The values of surface energy and mean nearest-neighbour distance in the table come from PBEsol calculations in VASP on 7 films with (001) faces that contain carbon.

```
crystal       crystal structure    film  surface energy (J/m²)  mean nearest-neighbour distance (Å)
HfC(001)              rock salt  18.4 Å                   1.95                               2.2652
Ti2C(001)                 Fd-3m   8.6 Å                   2.15                               2.0684
Hf2NbC3(001)             I4/mmm  13.6 Å                   1.91                               2.2076
SrCO3(001)                 Pnma   8.4 Å                   0.62                               1.5328
GeC(001)              rock salt   8.7 Å                   0.84                               2.1162
TaC(001)              rock salt   6.7 Å                   1.82                               2.1517
W2C(001)                   Pbcn   5.2 Å                   3.50                               2.0528
```

The mean nearest-neighbour distance does not follow the surface energy in any clear way here. The mean nearest-neighbour distance ranges from 1.5328 Å for SrCO3(001) to 2.2652 Å for HfC(001).